Maximum zone-centre phonon frequency without LO shift, minimum optical phonon frequency, formation energy and mean nearest-neighbour distance of crystals that contain tellurium

Below are 9 crystals that contain tellurium. For each one, the table shows the maximum zone-centre phonon frequency without LO shift, minimum optical phonon frequency, formation energy and mean nearest-neighbour distance that come out of our PBE calculations in VASP 6.6.1.

```
crystal            max. phonon at Γ, no LO shift (cm⁻¹)  min. optical phonon at Γ (cm⁻¹)  formation energy (eV/atom)  mean nearest-neighbour distance (Å)
NiPdTeSe (P3m1)                                   187.6                               76                       -0.24                                 2.62
FeTe2 (Pnnm)                                      262.2                              111                       -0.18                                 2.56
MgZn3Te4 (Pmm2)                                   259.7                               46                       -0.56                                 2.69
Zn5TeSeS3 (R3m)                                   318.5                               34                       -0.67                                 2.40
Sc2TeO2 (I4/mmm)                                  538.2                               50                       -2.74                                 2.35
KScTeS (R3m)                                      278.7                               93                       -1.47                                 2.87
Te5Se (P2)                                        162.7                               45                        0.00                                 2.77
Mg2Cd2TeS3 (P3m1)                                 349.6                               27                       -0.93                                 2.54
Hg5Te3Se2 (I-4m2)                                 142.8                               15                       -0.17                                 2.80
```

Maximum zone-centre phonon frequency without LO shift and mean nearest-neighbour distance tend to pull in opposite directions here: a higher maximum zone-centre phonon frequency without LO shift usually comes with a smaller mean nearest-neighbour distance. Compare KScTeS with NiPdTeSe. With 278.7 cm⁻¹ against 187.6 cm⁻¹, KScTeS has the higher maximum zone-centre phonon frequency without LO shift, yet its mean nearest-neighbour distance of 2.87 Å comes out larger than the 2.62 Å we find for NiPdTeSe. Of all these crystals, Sc2TeO2 shows the smallest mean nearest-neighbour distance at 2.35 Å, while KScTeS reaches 2.87 Å, the largest mean nearest-neighbour distance here.